Results for point defects in crystals that contain yttrium: maximum shift of a host atom and defect formation energy

This table covers 11 point defects in crystals that contain yttrium. For each of them it gives the maximum shift of a host atom and defect formation energy. The values come from PET-MAD-S 1.6 calculations run in UPET.

| crystal | crystal structure | defect | max. shift of a host atom (Å) | defect formation energy (eV) |
|---|---|---|---|---|
| YSc5N6 | P2/m | Y-on-Sc antisite (site 2 of 3), cell of 24 atoms | 0.06 | 1.1 |
| YTlS2 | R-3m | Cu interstitial, cell of 29 atoms | 0.64 | 1.0 |
| Ca2Y2As2C | P-6m2 | H interstitial, cell of 29 atoms | 0.25 | -0.9 |
| LaY3P4 | I4/mmm | Y vacancy (site 2 of 2), cell of 31 atoms | 0.08 | 6.9 |
| YTaBe2Si2 | P-3m1 | Be interstitial, cell of 25 atoms | 0.52 | 1.7 |
| Y3ScCu4 | Im-3m | Sc vacancy, cell of 31 atoms | 0.28 | 1.9 |
| YGa2 | P6/mmm | Ga-on-Y antisite, cell of 24 atoms | 0.01 | 1.1 |
| YSi2 | P6/mmm | C interstitial, cell of 25 atoms | 0.18 | 1.6 |
| YIn3N4 | Pm-3m | N vacancy (next to 6 In), cell of 31 atoms | 0.00 | 1.3 |
| YSe | rock salt | Se interstitial, cell of 33 atoms | 0.42 | 6.0 |
| YGa3 | Cu3Au type | Y interstitial, cell of 33 atoms | 0.72 | -1.0 |

The maximum shift of a host atom ranges from 0.00 Å for the N vacancy in YIn3N4 to 0.72 Å for the Y interstitial in YGa3. Sorting the crystals by defect formation energy does not put them in any clear order of maximum shift of a host atom. The energies are for neutral defects. The pure elements serve as the source and sink of exchanged atoms.